## Density, formation energy and mean nearest-neighbour distance of crystals that contain copper: calculated values

Scope: 18 crystals that contain copper. Quantities: density, formation energy and mean nearest-neighbour distance. Method: PET-MAD-S 1.6, run in UPET. The column for mean atomic mass follows directly from each formula and involves no calculation of the crystal.

\begin{tabular}{lrrrrr}
\hline
crystal & structure & density (g/cm³) & formation energy (eV/atom) & mean atomic mass (u) & mean nearest-neighbour distance (Å) \\
\hline
Ba4Cu4SbAsP2 & Imm2 & 5.8 & -0.87 & 88.5 & 2.77 \\
Al2CuAuS4 & I-4 & 4.7 & -0.85 & 55.3 & 2.30 \\
LaCuSi & P6\_3/mmc & 5.9 & -0.69 & 76.8 & 2.70 \\
KCu3S2 & C2/m & 4.6 & -0.60 & 49.0 & 2.42 \\
Ba2CuH6 & Cmce & 4.7 & -0.40 & 38.3 & 2.04 \\
SrGaCu2 & R-3m & 5.7 & -0.29 & 71.1 & 2.60 \\
MgZnCu & Imma & 5.7 & -0.23 & 51.1 & 2.63 \\
Hf2AlCu & Heusler & 10.6 & -0.19 & 111.9 & 2.84 \\
Cd2Cu4Si2Te7Se & P1 & 5.7 & -0.18 & 94.2 & 2.53 \\
Zn2CuAu & Heusler & 11.5 & -0.17 & 97.8 & 2.64 \\
Al4CuMo & I4/mmm & 4.2 & -0.14 & 44.6 & 2.58 \\
ZnCu2 & Cmcm & 8.8 & -0.10 & 64.2 & 2.54 \\
Sc2Cu3Ru3C2 & Pmmm & 7.8 & -0.10 & 60.8 & 2.14 \\
Al2Cu & Immm & 4.6 & -0.08 & 39.2 & 2.66 \\
AlCu2Ag & P3m1 & 8.0 & -0.06 & 65.5 & 2.52 \\
Cu2AgAuSn2 & I4mm & 10.1 & 0.03 & 111.6 & 2.70 \\
In2CuSn & P2\_1/m & 7.7 & 0.04 & 103.0 & 2.75 \\
ZnCuSn & Fmmm & 7.4 & 0.07 & 82.5 & 2.65 \\
\hline
\end{tabular}

Hf2AlCu has the largest mean nearest-neighbour distance in the table, 2.84 Å, and Ba2CuH6 the smallest, 2.04 Å. Sorting by mean nearest-neighbour distance shows a tendency: a larger mean nearest-neighbour distance is usually paired with a higher mean atomic mass. The tendency does not hold for Al2Cu and Cd2Cu4Si2Te7Se. Although Al2Cu has the larger mean nearest-neighbour distance, 2.66 Å against 2.53 Å, its mean atomic mass of 39.2 u is lower than the 94.2 u of Cd2Cu4Si2Te7Se. Al2Cu and ZnCuSn have nearly the same mean nearest-neighbour distance (2.66 Å and 2.65 Å) but clearly different mean atomic masses (39.2 u and 82.5 u).